Using Quantum ESPRESSO 7.5, the volumes per atom were calculated at the PBEsol level for 13 crystals of space group Pmm2, and the values are summarised in the following table. The column for mean atomic mass requires no calculation, since it is fixed by the formula of each crystal.

```
crystal       volume per atom (Å³)  mean atomic mass (u)
Hg4Te2SeS                     30.8                 146.1
TiTa                          17.1                 114.4
In6Sb5P                       32.8                 110.7
Ga2In2SbAs2P                  26.0                  84.0
CoCu2Ag                       12.6                  73.5
K2InTlSe2O2                   26.2                  73.4
VWN2                           9.3                  65.7
Zr2TiTaSi4                    16.4                  65.5
TiWN2                          9.7                  64.9
HfTiNb2N4                     10.5                  58.5
Ti2NbVPdSi3                   14.1                  53.8
BaSrTi2O6                     12.2                  41.7
BPC2                           8.2                  16.5
```

- A higher mean atomic mass is, on the whole, accompanied by a larger volume per atom.
- VWN2 and Ti2NbVPdSi3 depart from this pattern: with 65.7 u against 53.8 u, VWN2 has the higher mean atomic mass, yet its volume per atom of 9.3 Å³ is smaller than the 14.1 Å³ found for Ti2NbVPdSi3.
- Separating the table into the 3 crystals that contain indium and the others gives mean volumes per atom of 28.3 Å³ and 14.1 Å³ respectively.